For 8 crystals that contain scandium, the table gives band gaps. The values come from PBE0 calculations that I run in the unnamed plane-wave code. These values use structures that I first relax with PBE. The mean atomic mass is not a calculated result. It follows from the formula alone.

| crystal | band gap (eV) | mean atomic mass (u) |
|---|---|---|
| ScTaO4 (C2/c) | 6.16 | 48 |
| Sc3InN4 (P4/mmm) | 2.08 | 38 |
| Sc3InN4 (Cmmm) | 2.58 | 38 |
| Sc3InN4 (C2/m) | 2.57 | 38 |
| NaScZr2O6 (Amm2) | 5.35 | 35 |
| Sc3GaN4 (P4/mmm) | 1.99 | 33 |
| Sc3Al2InN6 (P4mm) | 2.22 | 32 |
| Sc3AlN4 (P4/mmm) | 1.84 | 27 |

As a rule, though not a strict one, a crystal with a higher mean atomic mass also has a larger band gap. Compare Sc3InN4 (P4/mmm) with NaScZr2O6. The mean atomic mass is 38 u for Sc3InN4 (P4/mmm) and 35 u for NaScZr2O6. The band gap is 2.08 eV and 5.35 eV. So Sc3InN4 (P4/mmm) has the higher mean atomic mass and yet the smaller band gap. Take Sc3AlN4 1.84 eV, Sc3GaN4 1.99 eV, Sc3InN4 (P4/mmm) 2.08 eV: one element moves down its group, and each step raises the band gap. The band gap ranges from 1.84 eV for Sc3AlN4 up to 6.16 eV for ScTaO4. The crystals that contain indium (4 of them) have a mean band gap of 2.36 eV, the others one of 3.83 eV.